Results for crystals that contain oxygen: effective electron mass, volume per atom and minimum direct gap

Listed here are the effective electron mass, volume per atom and minimum direct gap of 12 crystals that contain oxygen, as obtained from LDA calculations run in VASP.

```
crystal              electron mass (mₑ)  volume per atom (Å³)  minimum direct gap (eV)
TaAlSi2O8 (I-4m2)                  1.17                 9.559                     4.38
Ca2TaBiO6 (I4/m)                   0.67                13.611                     2.30
ZrGeO4 (I-4m2)                     0.60                12.195                     3.54
Hf3GeO8 (Immm)                     0.56                11.424                     2.24
GaCuO2 (P6_3/mmc)                  0.49                10.609                     1.88
Ca2ZrHfO6 (P4/mmm)                 0.49                13.292                     3.62
Lu2Si3O9 (P6_3/mcm)                0.48                12.561                     4.55
LuGaO3 (R3c)                       0.38                10.846                     3.86
MgGeO3 (P4mm)                      0.25                10.910                     2.72
SiGeSn2O8 (C2/m)                   0.25                10.134                     1.69
Mg2ZnCdO4 (P3m1)                   0.24                12.473                     0.98
Sr2TiPbO6 (P4/mmm)                 0.22                13.329                     1.25
```

We see no clear connection between the volume per atom and the minimum direct gap of these crystals. Of the crystals in the table, Ca2TaBiO6 has the largest volume per atom (13.611 Å³) and TaAlSi2O8 the smallest (9.559 Å³). Averaged over the 3 crystals that contain silicon, the volume per atom is 10.751 Å³. The remaining crystals give a mean of 12.077 Å³.

As a rule, LDA underestimates volumes slightly compared with measurement, so the densities it gives are slightly too high.